Take 10 crystals of three elements. Their formation energy, volume per atom and density were worked out with PET-OMat-S in UPET, and that is what the table shows. The mean atomic mass isn't a result of the calculations. It follows directly from the formula.

```
crystal,structure,formation energy (eV/atom),volume per atom (Å³),density (g/cm³),mean atomic mass (u)
Ga3AlN4,C2/m,-0.33,9.43,6.43,36.5
NiPtSi2,P4mm,-0.48,13.30,9.68,77.5
Ti2MoSi6,C222,-0.53,13.89,4.79,40.0
Ta2MoSi6,Immm,-0.42,14.36,8.05,69.6
TaNb2P3,Cm,-0.96,16.08,7.91,76.6
Nb3AsP2,C2,-0.87,16.74,6.87,69.3
LiYS2,R-3m,-1.88,20.40,3.25,40.0
Ga4BiAs3,Pmm2,-0.20,26.05,5.68,89.1
Ge7SnPb6,C2,0.23,32.91,6.74,133.6
Cd6HgTe7,R3m,-0.42,36.47,5.75,126.3
```

Looking across the table, a larger volume per atom tends to come with a higher mean atomic mass. Compare LiYS2 with NiPtSi2. The volume per atom is larger for LiYS2 (20.40 Å³ against 13.30 Å³), but the mean atomic mass of LiYS2 is lower (40.0 u against 77.5 u). If you run down the column, Cd6HgTe7 has the largest volume per atom at 36.47 Å³, and Ga3AlN4 has the smallest at 9.43 Å³. The mean volume per atom is 13.85 Å³ for the 3 crystals that contain silicon and 22.58 Å³ for all the rest.